### Computed minimum direct gaps of crystals of space group P3m1

The table below lists the minimum direct gaps of 13 crystals of space group P3m1, calculated with PBE in VASP. Note the two steps: the structures were relaxed with LDA, and the properties were calculated afterwards with a different method. Unlike the other columns, the mean atomic mass comes straight from the formula and not from the calculations.

```
crystal     minimum direct gap (eV)  mean atomic mass (u)
Al2AsP                        1.818                  40.0
Al4InBN6                      1.425                  26.5
YScAlN3                       1.424                  33.8
HfSi7C8                       1.296                  29.4
ZrSi7C8                       1.056                  24.0
Al2InSb3                      0.958                  89.0
Ga2AsP                        0.774                  61.3
AlIn2Sb3                      0.445                 103.7
AlGaSbAs                      0.412                  73.3
Pb3TeSeS                      0.340                 143.4
Ge2SnTe2Se                    0.299                  99.7
In2AsP                        0.215                  83.9
SiGe7                         0.149                  67.1
```

Crystals with a larger minimum direct gap tend to have a lower mean atomic mass. Not every pair fits. Take AlIn2Sb3 (minimum direct gap 0.445 eV, mean atomic mass 103.7 u) and SiGe7 (minimum direct gap 0.149 eV, mean atomic mass 67.1 u): AlIn2Sb3 has the larger minimum direct gap, yet its mean atomic mass is higher.

If you split the table into the 6 crystals that contain aluminium and the rest, the mean minimum direct gap is 1.080 eV for the first group and 0.590 eV for the second. The minimum direct gap ranges from 0.149 eV for SiGe7 to 1.818 eV for Al2AsP. Look at the series Al2AsP 1.818 eV, Ga2AsP 0.774 eV, In2AsP 0.215 eV. One element goes down its group from left to right, and the minimum direct gap decreases every time. Keep in mind that these results do not show whether every crystal here can actually be made, and some are known only from calculations.